The following table presents the maximum atomic spin moment and work function of 11 films with (10-10) faces, as calculated with PBE using SIESTA.

| crystal | crystal structure | film | max. spin moment of an atom (μB) | work function (eV) |
|---|---|---|---|---|
| Ta3Mo2N5(10-10) | – | 8 Å, Mo at the surface | 0.332 | 4.094 |
| Ni(10-10) | hcp | 12.9 Å | 0.719 | 4.556 |
| MnCrSe2(10-10) | P-3m1 | 6.6 Å | 4.193 | 4.620 |
| FeCo4(10-10) | – | 11 Å, Fe at the surface | 2.875 | 4.286 |
| CoGe2(10-10) | CdI2 type | 7.9 Å | 0.533 | 4.347 |
| TiCrS2(10-10) | P-3m1 | 11.7 Å | 3.400 | 4.417 |
| CoRh(10-10) | R-3m | 6.1 Å | 2.068 | 4.375 |
| CoIr(10-10) | NiAs type | 9.2 Å | 1.795 | 4.701 |
| FeNi(10-10) | R-3m | 5.8 Å | 3.033 | 4.276 |
| NiPd(10-10) | R-3m | 3.9 Å | 0.943 | 4.686 |
| FeSe(10-10) | wurtzite | 6.8 Å | 1.993 | 4.607 |

Among the crystals in the table, CoIr(10-10) has the largest work function, at 4.701 eV, and Ta3Mo2N5(10-10) has the smallest work function, at 4.094 eV. The values given here reveal no systematic dependence of the work function on the maximum atomic spin moment.